Indium vacancies in crystals that contain phosphorus and their density of states near the Fermi level and maximum shift of a host atom

The table lists the density of states near the Fermi level and maximum shift of a host atom of 8 indium vacancies in crystals that contain phosphorus. All values were calculated with PBEsol in VASP.

| crystal | crystal structure | defect | DOS within 0.4 eV of the Fermi level (states/eV per atom) | max. shift of a host atom (Å) |
|---|---|---|---|---|
| In2PN | R3m | In vacancy (next to 1 N), cell of 27 atoms | 0.136 | 1.48 |
| InBAsP | P3m1 | In vacancy, cell of 35 atoms | 0.150 | 0.56 |
| InP | rock salt | In vacancy, cell of 31 atoms | 0.530 | 0.14 |
| AlIn2Sb2P | P3m1 | In vacancy (next to 1 P and 3 Sb), cell of 23 atoms | 0.304 | 0.57 |
| AlIn2SbP2 | P-3m1 | In vacancy, cell of 23 atoms | 0.384 | 0.41 |
| Al4In2PN5 | P3m1 | In vacancy (4-fold site), cell of 35 atoms | 0.233 | 0.44 |
| AlIn2P3 | P-3m1 | In vacancy, cell of 23 atoms | 0.521 | 0.10 |
| InBP2 | R3m | In vacancy, cell of 27 atoms | 0.173 | 0.61 |

The range of the maximum shift of a host atom runs from 0.10 Å for the In vacancy in AlIn2P3 to 1.48 Å for the In vacancy in In2PN. Look at the density of states near the Fermi level and the maximum shift of a host atom side by side. Where the density of states near the Fermi level is higher, the maximum shift of a host atom is mostly smaller. Compare the In vacancy in InP with the In vacancy in AlIn2P3. The density of states near the Fermi level of the In vacancy in InP is higher, 0.530 states/eV per atom against 0.521 states/eV per atom. But the maximum shift of a host atom of the In vacancy in InP is larger, 0.14 Å against 0.10 Å.